This section reports calculated formation energy, density and volume per atom for 11 crystals of space group I4/mmm. All values were obtained with PET-MAD-S 1.6 as implemented in UPET 0.3.1.

| crystal | formation energy (eV/atom) | density (g/cm³) | volume per atom (Å³) |
|---|---|---|---|
| BaRu2As2 | -0.822 | 7.565 | 21.5 |
| ZnHg3Se2S2 | -0.216 | 8.580 | 21.5 |
| Al2Cu | -0.118 | 4.599 | 14.1 |
| CaAg3 | -0.171 | 7.423 | 20.3 |
| Sc2GaN3 | -1.506 | 5.178 | 10.8 |
| Hf4N3 | -1.694 | 13.575 | 13.2 |
| V4Zn5 | -0.083 | 7.199 | 13.6 |
| CaC2 | -0.192 | 2.187 | 16.2 |
| CaPd2As2 | -0.794 | 7.064 | 18.9 |
| LaPd2Ge2 | -0.899 | 8.564 | 19.3 |
| BaZn2P2 | -0.851 | 5.159 | 21.2 |

No clear relation between the volume per atom and the density can be seen in this table. Dividing the mean atomic mass (in u) by the volume per atom (in Å³) and multiplying by 1.6605 yields the density in g/cm³.